**Calculated volume per atom, bulk modulus and Debye temperature of crystals of space group P2/m that contain molybdenum**

The table lists the volume per atom, bulk modulus and Debye temperature of 12 crystals of space group P2/m that contain molybdenum. All values were calculated with PET-OMat-S in UPET.

\begin{tabular}{lrrr}
\hline
crystal & volume per atom (Å³) & bulk modulus (GPa) & elastic Debye temperature (K) \\
\hline
NbCrMo2N4 & 9.910 & 302.12 & 741 \\
HfTi2MoC4 & 10.749 & 264.59 & 712 \\
HfWMo2N4 & 10.532 & 316.87 & 602 \\
ZrHf2MoN4 & 11.414 & 261.87 & 487 \\
CrMoSe2C2 & 14.766 & 132.74 & 453 \\
WMo3 & 15.887 & 259.45 & 414 \\
NbMoAs4 & 17.865 & 117.54 & 403 \\
CrMoAs4 & 18.347 & 115.11 & 376 \\
NbWMo2 & 16.432 & 243.47 & 375 \\
NaCrMoS4 & 20.257 & 35.21 & 280 \\
CrMoSb4 & 23.377 & 52.89 & 248 \\
LaVMo2 & 20.104 & 86.93 & 239 \\
\hline
\end{tabular}

There is a trend. A larger volume per atom tends to go with a lower bulk modulus. Not every pair follows the trend. Take HfWMo2N4 and NbCrMo2N4, with a volume per atom of 10.532 Å³ and 9.910 Å³. The bulk modulus values are 316.87 GPa and 302.12 GPa. So the bulk modulus of HfWMo2N4 is higher, against the trend.

The volume per atom ranges from 9.910 Å³ for NbCrMo2N4 to 23.377 Å³ for CrMoSb4. The mean volume per atom is 10.619 Å³ for the 3 crystals that contain nitrogen. For the others it is 17.532 Å³.